For this table we calculated the minimum optical phonon frequency and band gap of 8 crystals that contain arsenic, using optB88-vdW as implemented in VASP 6.6.1.

| crystal | min. optical phonon at Γ (cm⁻¹) | band gap (eV) |
|---|---|---|
| In2AsP (P-4m2) | 53.38 | 0.00 |
| Ca2AuAs (Heusler) | 72.15 | 0.29 |
| Mg2AuAs (Heusler) | 56.14 | 0.00 |
| K3As (Fm-3m) | 72.59 | 0.67 |
| Ga2InSbAs2 (P3m1) | 37.89 | 0.00 |
| Ba2AuAs (Heusler) | 59.68 | 0.58 |
| Al2SbAs (P3m1) | 55.35 | 0.27 |
| Sr2AuAs (Heusler) | 68.13 | 0.52 |

On the whole, band gap and minimum optical phonon frequency rise together here: a larger band gap usually comes with a higher minimum optical phonon frequency. An example that goes the other way: the band gap of Ba2AuAs (0.58 eV) is larger than that of Ca2AuAs (0.29 eV), and still Ba2AuAs has a lower minimum optical phonon frequency, 59.68 cm⁻¹ compared with 72.15 cm⁻¹. Along Mg2AuAs 0.00 eV, Ca2AuAs 0.29 eV, Sr2AuAs 0.52 eV, Ba2AuAs 0.58 eV, where one element descends its group, the band gap climbs steadily from one member to the next.